## Effective hole mass, density and band gap of selected crystals of space group Ia-3

Below are 6 crystals of space group Ia-3 with their effective hole mass, density and band gap. The values come from r2SCAN calculations in the unnamed plane-wave code.

| crystal | hole mass (mₑ) | density (g/cm³) | band gap (eV) |
|---|---|---|---|
| Gd2O3 | 1.7 | 7.64 | 3.80 |
| Be3P2 | 0.3 | 2.23 | 1.22 |
| Zn3P2 | 0.2 | 4.70 | 0.62 |
| La2O3 | 1.8 | 5.88 | 3.88 |
| Cd3P2 | 0.1 | 5.59 | 0.48 |
| Mg3P2 | 0.5 | 2.07 | 1.97 |

The extremes of band gap are La2O3 with 3.88 eV and Cd3P2 with 0.48 eV. The effective hole mass and the band gap place the crystals in the same sequence throughout.